# Crystals of space group P-6m2 and their calculated volume per atom, formation energy and density

The volume per atom, formation energy and density given here for 8 crystals of space group P-6m2 were obtained by calculation, with optB88-vdW as the method and VASP 6.6.1 as the code.

<table>
<tr><th>crystal</th><th>volume per atom (Å³)</th><th>formation energy (eV/atom)</th><th>density (g/cm³)</th></tr>
<tr><td>ZrHfSO</td><td>14.828</td><td>-2.076</td><td>8.9</td></tr>
<tr><td>ZrMo3N4</td><td>10.643</td><td>-0.713</td><td>8.5</td></tr>
<tr><td>ZnCdSi</td><td>19.819</td><td>0.284</td><td>5.7</td></tr>
<tr><td>MoSnS4</td><td>20.474</td><td>-0.558</td><td>4.6</td></tr>
<tr><td>B2SbN</td><td>15.935</td><td>1.554</td><td>4.1</td></tr>
<tr><td>B2AsN</td><td>13.710</td><td>0.642</td><td>3.3</td></tr>
<tr><td>B2PN</td><td>12.531</td><td>0.058</td><td>2.2</td></tr>
<tr><td>Al2B2PN3</td><td>15.413</td><td>0.858</td><td>2.0</td></tr>
</table>

The highest density in this set belongs to ZrHfSO (8.9 g/cm³), and the lowest density belongs to Al2B2PN3 (2.0 g/cm³). In general, a higher formation energy goes along with a lower density in these crystals, with some exceptions. The tendency does not hold for B2SbN and B2PN. Here the crystal with the higher formation energy is B2SbN (1.554 eV/atom against 0.058 eV/atom), but the density of B2SbN (4.1 g/cm³) is higher than that of B2PN (2.2 g/cm³). The series B2PN 2.2 g/cm³, B2AsN 3.3 g/cm³, B2SbN 4.1 g/cm³ differs in a single element that descends one group, and along it the density goes up each time.